This table lists the electron affinity and ionisation energy of 14 sheets that contain oxygen. All values were calculated with PBE in VASP.

```
crystal    electron affinity (eV)  ionisation energy (eV)
Pb4SO3                       2.61                   4.111
NiSnO2                       4.01                   4.136
MgPbO2                       2.03                   4.409
CdSnO2                       3.27                   4.676
Bi2Te2O                      4.51                   5.044
ZnSnO2                       2.74                   5.140
Bi2S2O                       4.16                   5.172
Bi2Se2O                      4.26                   5.306
NbIBrO                       4.40                   5.326
CrClO                        5.05                   5.767
CuAuCl2O4                    5.96                   6.830
MoBr2O2                      5.53                   6.960
SnO2                         5.76                   8.324
V2O5                         6.72                   8.808
```

Across the table, a larger electron affinity tends to go with a higher ionisation energy. NiSnO2 and ZnSnO2 are an example where the tendency fails: the electron affinity of NiSnO2 is larger (4.01 eV against 2.74 eV), and still its ionisation energy, 4.136 eV, is lower than the 5.140 eV found for ZnSnO2. The largest electron affinity here is that of V2O5, 6.72 eV, and the smallest is that of MgPbO2, 2.03 eV.